Computed values: mean nearest-neighbour distance, energy above the bulk and layer spacing of sheets that contain germanium

The table covers 9 sheets that contain germanium. Its columns give the mean nearest-neighbour distance, energy above the bulk and layer spacing, computed with PET-MAD-S 1.6+D3(BJ) in UPET.

| crystal | form | mean nearest-neighbour distance (Å) | energy above the bulk (J/m²) | layer spacing (Å) |
|---|---|---|---|---|
| GeSnSb4Te8 | 2 layers | 2.97 | 0.39 | 14.174 |
| GeBiTe3 | 2 layers | 2.67 | 0.31 | 7.296 |
| GeSn3Se8 | 2 layers | 2.64 | 0.33 | 6.158 |
| GeSnSe3S | 2 layers | 2.54 | 0.35 | 6.069 |
| GeSnSe2S2 | 3 layers | 2.52 | 0.37 | 5.994 |
| ZnGeBr6 | 5 layers | 2.51 | 0.22 | 6.154 |
| Ge2SnSe3S3 | 2 layers | 2.50 | 0.34 | 6.018 |
| GeSeS | 2 layers | 2.47 | 0.37 | 5.997 |
| GeS2 | 2 layers | 2.23 | 0.31 | 5.542 |

The largest mean nearest-neighbour distance belongs to GeSnSb4Te8, with 2.97 Å. The smallest mean nearest-neighbour distance belongs to GeS2, with 2.23 Å. Crystals with a larger layer spacing tend to have a larger mean nearest-neighbour distance as well. The rule is not strict. Ge2SnSe3S3 is an exception. Its layer spacing is larger than that of GeSnSe2S2 (6.018 Å against 5.994 Å). Yet its mean nearest-neighbour distance is smaller: 2.50 Å against 2.52 Å.